Computed values of Fermi velocity and maximum atomic spin moment for crystals that contain iron

Calculations with LDA in CP2K were carried out for 11 crystals that contain iron. The table gives the resulting Fermi velocity and maximum atomic spin moment.

| crystal | structure | mean Fermi velocity (×10⁵ m/s) | max. spin moment of an atom (μB) |
|---|---|---|---|
| ZnFeO2 | P4/mmm | 2.28 | 3.70 |
| FeTe2 | CdI2 type | 2.36 | 1.43 |
| Fe2Ni | I4/mmm | 3.81 | 2.44 |
| Fe3Si | Fm-3m | 2.66 | 2.59 |
| FeTe2 | P-3m1 | 2.25 | 1.43 |
| FeMoBiP | P3m1 | 2.38 | 0.00 |
| MnFeTe2 | P-4m2 | 4.09 | 2.47 |
| Fe3Ni | I4/mmm | 2.90 | 2.58 |
| FePbO2 | P4/mmm | 1.77 | 3.60 |
| AlFe3 | Fm-3m | 2.62 | 2.38 |
| Fe2TeSe | P4mm | 2.80 | 2.14 |

The Fermi velocity ranges from 1.77 ×10⁵ m/s for FePbO2 to 4.09 ×10⁵ m/s for MnFeTe2. The table does not suggest any clear connection between the maximum atomic spin moment and the Fermi velocity.